## Table of maximum zone-centre phonon frequency without LO shift and mean nearest-neighbour distance for crystals that contain indium

Listed below are 11 crystals that contain indium. For each, the maximum zone-centre phonon frequency without LO shift and mean nearest-neighbour distance were calculated with rev-vdW-DF2, using VASP.

```
crystal  structure  max. phonon at Γ, no LO shift (cm⁻¹)  mean nearest-neighbour distance (Å)
In2BrCl       Amm2                                113.28                               2.9437
InBPN         P3m1                                979.66                               2.0833
LiIn2Sn    Heusler                                164.62                               3.1958
InSe      P6_3/mmc                                218.87                               2.6724
In2SeS       P-6m2                                269.00                               2.6078
InBN2        P-62m                               1384.29                               1.6363
LiInO2      P4/mmm                                653.59                               2.0147
InCl          Cmcm                                124.36                               2.8695
InBN2        P-6m2                                884.53                               1.8667
InN      rock salt                                267.40                               2.3413
InB2N3        R-3c                               1127.31                               1.5683
```

The largest value of the maximum zone-centre phonon frequency without LO shift is 1384.29 cm⁻¹, for InBN2 (P-62m). The smallest is 113.28 cm⁻¹, for In2BrCl. As a rule, a larger mean nearest-neighbour distance comes with a lower maximum zone-centre phonon frequency without LO shift. The trend is clear but not strict.

InBPN and LiInO2 go against this tendency. InBPN has the larger mean nearest-neighbour distance of the two (2.0833 Å against 2.0147 Å). Yet its maximum zone-centre phonon frequency without LO shift is higher (979.66 cm⁻¹ against 653.59 cm⁻¹). A mean maximum zone-centre phonon frequency without LO shift of 1093.95 cm⁻¹ holds for the 4 crystals that contain boron. The remaining crystals give a mean of 258.73 cm⁻¹.